**Table of Young's modulus and Debye temperature for crystals of space group C2**

This table holds calculated Young's modulus and Debye temperature for 7 crystals of space group C2. I ran the calculations in UPET at the PET-OMat-S level.

| crystal | Young's modulus (GPa) | elastic Debye temperature (K) |
|---|---|---|
| Cd2Cu3AgI8 | 19.4 | 122.47 |
| Cd4Sb6ICl | 28.8 | 147.67 |
| Mg2Hg2GePb3As8 | 47.5 | 184.96 |
| Ti4AlSi4Ge3 | 204.9 | 545.77 |
| ZrTi2NbSi6Ge2 | 232.7 | 562.35 |
| Ta3SiGe5 | 238.9 | 392.10 |
| TaNbN2 | 530.5 | 644.78 |

The Young's modulus ranges from 19.4 GPa for Cd2Cu3AgI8 to 530.5 GPa for TaNbN2. I find that a higher Debye temperature usually goes with a higher Young's modulus here. I note Ti4AlSi4Ge3 and Ta3SiGe5 as one departure from the rule. The Debye temperature of Ti4AlSi4Ge3 (545.77 K) is higher than that of Ta3SiGe5 (392.10 K), and still its Young's modulus, 204.9 GPa, is lower than 238.9 GPa.

Not all of the crystals here are known to be makeable, and calculations of this kind do not decide it. Some exist only on paper.